For 9 films with (100) faces, this entry gives surface energy and mean nearest-neighbour distance as obtained from SevenNet-l3i5 calculations in SevenNet.

```
crystal            crystal structure    film  surface energy (J/m²)  mean nearest-neighbour distance (Å)
Sn7Se5S2(100)                   C2/m   8.4 Å                  0.220                                 2.73
Zn4HgTeSe4(100)                 Imm2   6.3 Å                  0.290                                 2.49
Al2In3Sb3As2(100)               Imm2   8.9 Å                  0.392                                 2.66
Al2Ga3Sb4P(100)                 Imm2   8.5 Å                  0.473                                 2.57
NbAs2(100)                      C2/m   4.1 Å                  0.772                                 2.60
NiPdSiGe(100)                 Pmn2_1   5.2 Å                  1.167                                 2.36
Al4CuRu(100)                  P2_1/m   4.1 Å                  1.456                                 2.46
ZrHfO4(100)                     P2_1  10.1 Å                  1.603                                 2.07
Fe2CoNi(100)                  I4/mmm   5.5 Å                  2.903                                 2.45
```

In most cases, a crystal whose surface energy is higher has a smaller mean nearest-neighbour distance. NbAs2(100) runs against this tendency: its surface energy of 0.772 J/m² is higher than that of Zn4HgTeSe4(100) (0.290 J/m²), yet its mean nearest-neighbour distance, 2.60 Å, is larger than the 2.49 Å of Zn4HgTeSe4(100). In this set the surface energy is highest for Fe2CoNi(100) (2.903 J/m²) and lowest for Sn7Se5S2(100) (0.220 J/m²).